For 8 films with (110) faces, the table gives the band gap and ionisation energy. These values come from calculations with PBE+rVV10L, carried out in VASP 6.6.1. The crystal structures were relaxed beforehand with PBE.

```
crystal       crystal structure                    film  band gap (eV)  ionisation energy (eV)
NaLaO2(110)            I4_1/amd                   5.1 Å          1.063                    3.09
NaAgCl2(110)                  –  8 Å, Ag at the surface          2.201                    6.62
CsI(110)              CsCl type                   6.6 Å          3.335                    5.03
K2IBr(110)               P4/mmm                  14.8 Å          3.193                    5.26
BaSrO2(110)              P4/mmm                   5.4 Å          1.526                    2.90
NaLiCl2(110)                  –  8 Å, Li at the surface          4.456                    6.88
KNaCl2(110)                   –   8 Å, K at the surface          4.268                    5.60
GaSb(110)           zinc blende                  17.6 Å          0.341                    4.47
```

Of all the crystals listed, NaLiCl2(110) has the highest ionisation energy (6.88 eV) and BaSrO2(110) the lowest (2.90 eV). The band gap and the ionisation energy tend to move together. A larger band gap usually comes with a higher ionisation energy, but not in every case. One exception is CsI(110) compared with NaAgCl2(110). Although the band gap of CsI(110) is larger, at 3.335 eV against 2.201 eV, its ionisation energy of 5.03 eV is lower than the 6.62 eV of NaAgCl2(110). A second exception concerns BaSrO2(110) and GaSb(110). BaSrO2(110) has the larger band gap, 1.526 eV against 0.341 eV, yet its ionisation energy is lower than that of GaSb(110), 2.90 eV against 4.47 eV. Among the crystals, 3 contain chlorine. Their mean ionisation energy is 6.37 eV, whereas that of the others is 4.15 eV.